The table lists the net spin moments per atom of 16 crystals of three elements, as calculated with r2SCAN+rVV10 in the unnamed code. All calculations use crystal structures that had previously been relaxed with PBEsol. The mean atomic mass is not a result of the calculations, but follows directly from the formula.

<table>
<tr><th>crystal</th><th>net moment per atom (μB)</th><th>mean atomic mass (u)</th></tr>
<tr><td>MnHg2S3 (I-4m2)</td><td>0.000</td><td>92.0</td></tr>
<tr><td>MnZn2S3 (I-4m2)</td><td>0.000</td><td>47.0</td></tr>
<tr><td>Mn2PdIr (C2/m)</td><td>0.000</td><td>102.1</td></tr>
<tr><td>Mn2NiIr (C2/m)</td><td>0.000</td><td>90.2</td></tr>
<tr><td>MnCd2S3 (I-4m2)</td><td>0.000</td><td>62.7</td></tr>
<tr><td>Ta5V5N12 (P321)</td><td>0.096</td><td>60.3</td></tr>
<tr><td>CaCo2P2 (I4/mmm)</td><td>0.262</td><td>44.0</td></tr>
<tr><td>Ta5Cr5N12 (P321)</td><td>0.336</td><td>60.6</td></tr>
<tr><td>LaMnSi2 (Cmcm)</td><td>0.504</td><td>62.5</td></tr>
<tr><td>HoOs2Sn2 (I4/mmm)</td><td>0.777</td><td>156.6</td></tr>
<tr><td>HoOs2Ge2 (I4/mmm)</td><td>0.798</td><td>138.1</td></tr>
<tr><td>V2Mn2O7 (C2/m)</td><td>0.909</td><td>29.4</td></tr>
<tr><td>MnCoNi6 (Amm2)</td><td>1.197</td><td>58.3</td></tr>
<tr><td>MnCo2Si (Heusler)</td><td>1.250</td><td>50.2</td></tr>
<tr><td>Co10NiRh5 (Pm)</td><td>1.493</td><td>72.7</td></tr>
<tr><td>Mn3Ni2Si (Fd-3m)</td><td>1.933</td><td>51.7</td></tr>
</table>

In this set of crystals, the mean atomic mass does not follow the net spin moment per atom in any recognizable way. Separating the 3 crystals that contain silicon from the rest gives a mean net spin moment per atom of 1.229 μB for the former and 0.451 μB for the latter.